**Single layers that contain sulfur and their calculated mean nearest-neighbour distance and density of states near the Fermi level**

Using r2SCAN+D3(BJ) in VASP, we obtain the mean nearest-neighbour distance and density of states near the Fermi level of 10 single layers that contain sulfur. The table below lists the results.

| crystal | mean nearest-neighbour distance (Å) | DOS within 0.2 eV of the Fermi level (states/eV per atom) |
|---|---|---|
| SnTeS | 2.7253 | 0.3 |
| TaTeS | 2.5787 | 0.9 |
| TaSeS | 2.5108 | 0.8 |
| TaMoSe2S2 | 2.4670 | 0.5 |
| PdPtTeS | 2.4598 | 0.6 |
| NbW3Se4S4 | 2.4507 | 0.4 |
| ReWMo2S8 | 2.3918 | 0.3 |
| ReWS4 | 2.3872 | 0.5 |
| VWMoS6 | 2.3730 | 0.4 |
| VS2 | 2.3391 | 0.8 |

We find no clear connection between the density of states near the Fermi level and the mean nearest-neighbour distance of these crystals. The mean nearest-neighbour distance is largest for SnTeS, at 2.7253 Å, and smallest for VS2, at 2.3391 Å.